Calculated minimum direct gap and electron affinity: films with (11-20) faces

Calculated minimum direct gap and electron affinity of 14 films with (11-20) faces are given below. Method: LDA. Program: Quantum ESPRESSO.

| crystal | crystal structure | film | minimum direct gap (eV) | electron affinity (eV) |
|---|---|---|---|---|
| Li2NbBiO6(11-20) | R-3 | 10.3 Å | 1.0 | 6.4 |
| AlGaInAs3(11-20) | P3m1 | 6.1 Å | 0.6 | 5.0 |
| Al2Ga2In2SbAs5(11-20) | – | 8 Å, Sb at the surface | 1.3 | 4.2 |
| GaAlP2(11-20) | P3m1 | 9.6 Å | 1.8 | 4.2 |
| In3As2N(11-20) | P3m1 | 4.0 Å | 1.5 | 4.0 |
| InSb(11-20) | wurtzite | 4.5 Å | 1.3 | 3.9 |
| MgZnO2(11-20) | R3m | 8.0 Å | 1.9 | 3.9 |
| Zn5Se2S3(11-20) | R3m | 5.7 Å | 2.3 | 3.8 |
| CdHgAsI(11-20) | R3m | 4.4 Å | 2.4 | 3.5 |
| NaAlSeS(11-20) | R3m | 16.2 Å | 1.9 | 3.3 |
| YAlO3(11-20) | P3m1 | 5.0 Å | 3.5 | 3.0 |
| Li5Br2Cl3(11-20) | R-3m | 7.2 Å | 4.6 | 2.0 |
| SnC(11-20) | wurtzite | 3.5 Å, H-capped | 4.0 | 2.0 |
| LaYO3(11-20) | P-3m1 | 3.8 Å | 2.9 | 1.8 |

Minimum direct gap and electron affinity tend to move in opposite directions: where minimum direct gap is larger, electron affinity is mostly smaller. Compare GaAlP2(11-20) and InSb(11-20): minimum direct gap 1.8 eV against 1.3 eV, electron affinity 4.2 eV against 3.9 eV. Here the larger minimum direct gap comes with an electron affinity that is larger. Minimum direct gap ranges from 0.6 eV for AlGaInAs3(11-20) to 4.6 eV for Li5Br2Cl3(11-20). Mean minimum direct gap: 1.2 eV for the 4 crystals that contain indium, 2.6 eV for the rest.